The following table holds maximum atomic spin moment and band gap of 12 crystals that contain iron, as computed with mBJ in VASP 6.6.1. We take structures that were relaxed beforehand with PBE, not with the method of these calculations. Mean atomic mass needs no calculation. The formula fixes it.

| crystal | mean atomic mass (u) | max. spin moment of an atom (μB) | band gap (eV) |
|---|---|---|---|
| KFeTe2 (C2/c) | 87.54 | 3.256 | 0.6 |
| HfFe2PbO6 (R3) | 59.34 | 4.044 | 1.9 |
| LaFe2BiO6 (R3) | 55.56 | 4.004 | 2.3 |
| KHf2FeO6 (Amm2) | 54.79 | 4.042 | 2.1 |
| Fe2SnPbO6 (R3) | 53.36 | 4.049 | 1.7 |
| FeCu2GeS4 (I-42m) | 47.98 | 3.338 | 0.7 |
| AlFe2BiO6 (R3) | 44.36 | 4.039 | 1.8 |
| GaFe3O6 (R3) | 33.33 | 4.088 | 2.2 |
| Cr3FeO6 (R3) | 30.78 | 4.109 | 2.0 |
| TiFeO3 (R3c) | 30.34 | 3.656 | 1.2 |
| LiFeF4 (I4_1/amd) | 23.13 | 4.295 | 3.1 |
| LiFeP2O7 (P2_1) | 21.52 | 4.258 | 2.7 |

The table shows the maximum atomic spin moment mostly following the band gap: larger band gap, larger maximum atomic spin moment. Not every pair follows the pattern. For LaFe2BiO6 and Fe2SnPbO6, the band gaps are 2.3 eV and 1.7 eV, so LaFe2BiO6 has the larger band gap, yet the maximum atomic spin moments are 4.004 μB and 4.049 μB, and the maximum atomic spin moment of LaFe2BiO6 is the smaller one. Among these crystals, LiFeF4 shows the largest band gap (3.1 eV), while KFeTe2 shows the smallest (0.6 eV).